This table covers 17 point defects in crystals that contain ruthenium. It gives their distance to the site's neighbours, change in volume per atom and density of states near the Fermi level, calculated with PBE. The program was Quantum ESPRESSO.

| crystal | crystal structure | defect | mean distance to neighbours (Å) | change in volume (%) | DOS within 0.4 eV of the Fermi level (states/eV per atom) |
|---|---|---|---|---|---|
| Ru | fcc | Ni-doped, cell of 27 atoms | 2.695 | -0.64 | 1.08 |
| IrRu | R-3m | In-doped, cell of 32 atoms | 2.788 | 1.21 | 1.00 |
| CoRu2Mo | P4/mmm | 25% Ti | 2.677 | -0.06 | 0.99 |
| PtRu2 | Immm | Pd-doped, cell of 27 atoms | 2.762 | 0.32 | 0.98 |
| LiCrRu2 | Heusler | Ir-doped, cell of 32 atoms | 2.535 | 0.15 | 0.77 |
| LaRu3B2 | P6/mmm | C-doped, cell of 36 atoms | 2.155 | -0.35 | 0.70 |
| RuMoN2 | P6_3/mmc | 25% Sn | 2.712 | 8.28 | 0.69 |
| IrRu3O8 | Pmmm | Sb-doped, cell of 24 atoms | 2.028 | 2.29 | 0.57 |
| Ir3RuO8 | Cmmm | 12.5% F | 2.112 | 2.41 | 0.49 |
| NbRuB | P-62m | 11.1% S | 2.568 | 1.91 | 0.48 |
| Al4Cu2PtRu | Cmm2 | 25% Fe | 2.702 | -1.15 | 0.48 |
| Al2NiAgRu | I4mm | Pd-doped, cell of 25 atoms | 2.726 | 0.72 | 0.42 |
| LaAl2Ru2B | P4/mmm | 25% C | 2.049 | -0.72 | 0.40 |
| Ba3ZrRu2O9 | P6_3/mmc | Pb-doped, cell of 30 atoms | 2.936 | -0.18 | 0.40 |
| TiRu | CsCl type | W-doped, cell of 32 atoms | 2.665 | 0.12 | 0.38 |
| Al4NiCu2Ru | Cmmm | 25% Pd | 2.758 | 1.18 | 0.37 |
| RuSi | CsCl type | Sn-doped, cell of 32 atoms | 2.641 | 2.28 | 0.17 |

The highest density of states near the Fermi level belongs to Ni-doped Ru, at 1.08 states/eV per atom. The lowest density of states near the Fermi level belongs to Sn-doped RuSi, at 0.17 states/eV per atom. In this table the density of states near the Fermi level and the change in volume per atom show no clear relation. Of the crystals listed, 4 contain aluminium. Mean density of states near the Fermi level: 0.42 states/eV per atom. Mean for the remainder: 0.67 states/eV per atom.